Here we summarize PBE calculations in GPAW of the minimum direct gap, electron affinity and surface energy for 17 films with (110) faces.

| crystal | crystal structure | film | minimum direct gap (eV) | electron affinity (eV) | surface energy (J/m²) |
|---|---|---|---|---|---|
| BAs(110) | zinc blende | 10.2 Å | 1.57 | 4.74 | 1.470 |
| HfSnS4(110) | I4_1/a | 4.4 Å | 1.34 | 4.70 | 0.138 |
| CaV2O6(110) | C2/m | 6.9 Å | 2.85 | 4.56 | 0.375 |
| LiPS3(110) | C2/m | 22.5 Å | 1.99 | 4.50 | 0.037 |
| AlP(110) | zinc blende | 15.5 Å | 1.67 | 4.46 | 0.900 |
| TlAs(110) | zinc blende | 9.0 Å | 0.28 | 4.40 | 0.291 |
| SiS2(110) | I-42d | 14.0 Å | 2.51 | 4.30 | 0.559 |
| GaCuS2(110) | I-42d | 9.5 Å | 1.22 | 4.16 | 0.417 |
| InP(110) | zinc blende | 10.5 Å | 1.05 | 4.14 | 0.599 |
| ZnS(110) | zinc blende | 7.7 Å | 2.41 | 3.69 | 0.414 |
| CuBr(110) | zinc blende | 8.1 Å | 1.62 | 3.50 | 0.022 |
| Ba2Te3(110) | I4_1md | 9.4 Å | 1.01 | 3.42 | 0.301 |
| BaTe(110) | rock salt | 5.0 Å | 2.46 | 2.11 | 0.405 |
| BaS(110) | rock salt | 11.4 Å | 1.67 | 2.05 | 0.668 |
| NaCl(110) | rock salt | 4.0 Å | 4.51 | 2.05 | 0.269 |
| CsTlBrCl(110) | P4mm | 3.4 Å | 3.20 | 2.01 | 0.094 |
| KCl(110) | CsCl type | 10.8 Å | 4.22 | 1.35 | 0.181 |

The surface energy is highest for BAs(110), with 1.470 J/m², and lowest for CuBr(110), with 0.022 J/m². Sorting the crystals by electron affinity does not put them in any recognizable order of surface energy. With almost equal electron affinity (4.46 eV for AlP(110), 4.40 eV for TlAs(110)), these two still differ clearly in surface energy: 0.900 J/m² against 0.291 J/m².